For 6 crystals of space group R-3m, the Fermi velocity and density of states near the Fermi level were calculated with r2SCAN+rVV10 using VASP, and the results are collected in the table below. All structures were first relaxed with PBE+D3(BJ) and then used unchanged in the calculations. The mean atomic mass column is taken from the formula rather than from the calculations.

```
crystal,mean atomic mass (u),mean Fermi velocity (×10⁵ m/s),DOS within 0.2 eV of the Fermi level (states/eV per atom)
TaTe2,145.38,5.350,0.591
TaSe2,112.96,5.514,0.490
NbSe2,83.62,4.953,0.561
TaS2,81.69,5.673,0.456
YCl,62.18,1.006,1.630
NbS2,52.34,4.823,0.539
```

The highest Fermi velocity in the table belongs to TaS2, at 5.673 ×10⁵ m/s, and the lowest to YCl, at 1.006 ×10⁵ m/s. Crystals with a higher Fermi velocity generally have a lower density of states near the Fermi level, although the trend is not without exceptions. For TaTe2 and NbS2 the pattern is reversed: TaTe2 has the higher Fermi velocity (5.350 ×10⁵ m/s vs 4.823 ×10⁵ m/s) but the higher density of states near the Fermi level (0.591 states/eV per atom vs 0.539 states/eV per atom). For the 3 entries that contain tantalum, the mean Fermi velocity comes to 5.512 ×10⁵ m/s. For all other entries it is 3.594 ×10⁵ m/s. In the series TaS2 5.673 ×10⁵ m/s, TaSe2 5.514 ×10⁵ m/s, TaTe2 5.350 ×10⁵ m/s, where only one element changes down a group, the Fermi velocity falls at every step.